The table below gives density, volume per atom and band gap for 12 crystals that contain strontium, calculated with AM05 using ABINIT. Unlike the other columns, the mean atomic mass does not come from the calculations but from the formula of each crystal.

```
crystal     structure  density (g/cm³)  volume per atom (Å³)  mean atomic mass (u)  band gap (eV)
SrSe        rock salt            4.588                 30.15                  83.3          2.135
Sr2SeS         P4/mmm            4.160                 28.57                  71.6          2.247
BaSrO2         P4/mmm            5.553                 19.21                  64.2          2.144
SrS         rock salt            3.689                 26.93                  59.8          2.402
BaSrZrSnO6      F-43m            6.268                 14.06                  53.1          4.302
SrO         rock salt            5.078                 16.94                  51.8          3.273
Sr2ZrSnO6       Fm-3m            5.821                 13.73                  48.1          4.242
BaSrZrTiO6      F-43m            5.764                 13.25                  46.0          2.417
SrCaO2         P4/mmm            4.305                 15.40                  39.9          3.295
SrCaO2           R-3m            4.348                 15.25                  39.9          3.344
SrMgO2         P4/mmm            4.306                 13.87                  36.0          1.891
SrB6            Pm-3m            3.471                 10.42                  21.8          0.000
```

SrSe has the largest volume per atom in the table, at 30.15 Å³. The smallest volume per atom belongs to SrB6, at 10.42 Å³. Across the table, a higher mean atomic mass tends to go with a larger volume per atom. Compare Sr2ZrSnO6 with SrCaO2 (P4/mmm). Although Sr2ZrSnO6 has the higher mean atomic mass (48.1 u, against 39.9 u), its volume per atom of 13.73 Å³ is smaller than the 15.40 Å³ of SrCaO2 (P4/mmm). On average, the volume per atom is 15.21 Å³ for the 8 crystals that contain oxygen, and 24.02 Å³ for the rest.